For 12 films with (11-20) faces we calculated the ionisation energy, electron affinity and minimum direct gap with HSE06@PBE in GPAW, and the table collects the results. The crystal structures were relaxed beforehand with PBEsol, and these calculations start from those structures.

```
crystal             crystal structure                    film  ionisation energy (eV)  electron affinity (eV)  minimum direct gap (eV)
AlInAsP(11-20)                   P3m1                   6.1 Å                    5.74                    4.25                    1.947
Zn2Cd2Te3Se(11-20)                  –  9 Å, Se at the surface                    5.82                    3.63                    2.194
Al2AsP(11-20)                    P3m1                  11.8 Å                    5.91                    3.62                    2.311
CdTe(11-20)                  wurtzite                   6.9 Å                    5.88                    3.33                    2.552
Si3Sn(11-20)                      R3m         4.0 Å, H-capped                    5.43                    2.71                    2.721
Si5Ge(11-20)                     P3m1         3.9 Å, H-capped                    5.49                    2.64                    2.844
GaAlN2(11-20)                     R3m                   7.8 Å                    6.51                    3.31                    3.205
MgZnO2(11-20)                    P3m1                   8.2 Å                    7.21                    3.31                    3.905
MgBeO2(11-20)                    P3m1                   7.5 Å                    6.66                    1.64                    5.039
LiAlO2(11-20)                    R-3m                  14.0 Å                    7.14                    1.89                    5.250
SrCdF4(11-20)                    R-3m                   4.0 Å                    8.82                    2.31                    6.604
BeO(11-20)                   wurtzite                  10.8 Å                    8.67                    1.02                    7.649
```

The minimum direct gap spans from 1.947 eV for AlInAsP(11-20) up to 7.649 eV for BeO(11-20). As a rough pattern, crystals with a larger minimum direct gap tend to have a smaller electron affinity, though not every pair follows it. MgZnO2(11-20) and Si5Ge(11-20) go against the trend. MgZnO2(11-20) has the larger minimum direct gap of the two (3.905 eV versus 2.844 eV), but its electron affinity of 3.31 eV is larger than the 2.64 eV we get for Si5Ge(11-20). Group the crystals into those that contain oxygen, 4 of them, and the others. The mean minimum direct gap is 5.461 eV for the first group and 3.047 eV for the second.